Table of density of states near the Fermi level and Fermi velocity for crystals that contain aluminium

This table holds the density of states near the Fermi level and Fermi velocity of 6 crystals that contain aluminium. The numbers come from LDA calculations run in ABINIT. The structures used here come from an earlier relaxation with r2SCAN, which is another method. The mean atomic mass is not a calculated result. It follows from the formula.

```
crystal	structure	DOS within 0.2 eV of the Fermi level (states/eV per atom)	mean Fermi velocity (×10⁵ m/s)	mean atomic mass (u)
TiAlWMo	P4mm	0.60	2.815	88.66
TiTaAlW	P4mm	0.58	2.789	109.91
AlMo	Cmmm	0.58	6.064	61.47
NbAlRh2	P4/mmm	0.55	5.644	81.43
Al2AsN	P-4m2	0.19	4.413	35.72
TiNbAlW	P4mm	0.57	2.700	87.90
```

Compare the mean atomic mass and Fermi velocity columns. Mostly, where the mean atomic mass is higher, the Fermi velocity is lower. Not all crystals follow it. TiAlWMo has a higher mean atomic mass than TiNbAlW, 88.66 u versus 87.90 u. Its Fermi velocity, however, is higher: 2.815 ×10⁵ m/s versus 2.700 ×10⁵ m/s. 3 crystals in the table contain titanium. Their mean Fermi velocity is 2.768 ×10⁵ m/s. For the others, the mean is 5.374 ×10⁵ m/s. TiNbAlW has the lowest Fermi velocity of all entries. AlMo has the highest Fermi velocity.